Transverse speed of sound and volume per atom across crystals that contain lead

Here are 8 crystals that contain lead with their transverse speed of sound and volume per atom. The values come from SevenNet-0 calculations run in SevenNet.

| crystal | transverse speed of sound (km/s) | volume per atom (Å³) |
|---|---|---|
| PbAs2O6 (P-31m) | 2.776 | 13.3 |
| Mn4Co8Pb3Sb (Pm-3m) | 1.676 | 14.0 |
| BaSrTiPbO6 (Pmm2) | 2.817 | 14.8 |
| Pb2OF5 (C2/m) | 1.564 | 17.0 |
| PbS (rock salt) | 1.764 | 27.1 |
| PbSe (rock salt) | 1.537 | 30.1 |
| Cs2CdPbBrCl5 (Pmmm) | 1.471 | 34.9 |
| PbTe (rock salt) | 1.651 | 35.4 |

The highest transverse speed of sound belongs to BaSrTiPbO6 (2.817 km/s), the lowest to Cs2CdPbBrCl5 (1.471 km/s). As a rule, though with exceptions, the volume per atom is smaller where the transverse speed of sound is higher. Compare PbTe and PbSe: PbTe has a transverse speed of sound of 1.651 km/s and PbSe one of 1.537 km/s, so PbTe has the higher transverse speed of sound. Its volume per atom is larger, though: 35.4 Å³ for PbTe, 30.1 Å³ for PbSe. Here one element moves down its group (PbS 1.764 km/s, PbSe 1.537 km/s, PbTe 1.651 km/s), and the transverse speed of sound changes direction along the way. The 3 crystals that contain oxygen have a mean transverse speed of sound of 2.386 km/s, the others one of 1.620 km/s.